We calculate the minimum direct gaps of 9 crystals of space group P3_121. We use WC and run the calculations in GPAW 26.7.0. The table below shows the results. Before these calculations we relax all structures with PBEsol. Mean atomic mass is a property of the formula. It is not an output of the calculations.

```json
[
  {"crystal": "BeF2", "minimum direct gap (eV)": 8.6, "mean atomic mass (u)": 15.67},
  {"crystal": "BPO4", "minimum direct gap (eV)": 7.4, "mean atomic mass (u)": 17.63},
  {"crystal": "SiO2", "minimum direct gap (eV)": 6.1, "mean atomic mass (u)": 20.03},
  {"crystal": "AlPO4", "minimum direct gap (eV)": 5.8, "mean atomic mass (u)": 20.33},
  {"crystal": "GaPO4", "minimum direct gap (eV)": 4.7, "mean atomic mass (u)": 27.45},
  {"crystal": "InPO4", "minimum direct gap (eV)": 3.2, "mean atomic mass (u)": 34.96},
  {"crystal": "ZrO2", "minimum direct gap (eV)": 4.7, "mean atomic mass (u)": 41.07},
  {"crystal": "InAsO4", "minimum direct gap (eV)": 2.5, "mean atomic mass (u)": 42.29},
  {"crystal": "HfO2", "minimum direct gap (eV)": 4.8, "mean atomic mass (u)": 70.16}
]
```

InAsO4 shows the smallest minimum direct gap, 2.5 eV. BeF2 shows the largest, 8.6 eV. The table shows a trend. The minimum direct gap is usually smaller in crystals whose mean atomic mass is higher. InPO4 has a mean atomic mass of 34.96 u and a minimum direct gap of 3.2 eV. HfO2 has a higher mean atomic mass, 70.16 u. Its minimum direct gap, 4.8 eV, is nonetheless larger. This pair goes against the trend. Replace one element by the next one down its group: BPO4 7.4 eV, AlPO4 5.8 eV, GaPO4 4.7 eV, InPO4 3.2 eV. The minimum direct gap decreases at each step.